### The band gaps of selected crystals that contain tellurium, as calculated

What follows is a table of band gaps for 8 crystals that contain tellurium, computed with GPAW 26.7.0 at the PBE level. Structural relaxation was done in a separate, earlier step with PBEsol, and the values here were computed on the resulting structures. The mean atomic mass in the table is not a result of the calculations but follows directly from the chemical formula.

```
crystal    structure  band gap (eV)  mean atomic mass (u)
Zn6WTeN8          Pm            1.2                  51.0
GeSnTe2           Cm            0.3                 111.6
SnPb2TeS2       Immm            0.0                 120.8
AgSbTe2         R-3m            0.0                 121.2
TaVTe4          P2/m            0.0                 123.7
ZrWTe8          P422            0.0                 129.6
Pb3Te2Se       P-3m1            0.5                 159.3
Hg3PbTe4          Cm            0.7                 164.9
```

No clear trend connects the mean atomic mass with the band gap here.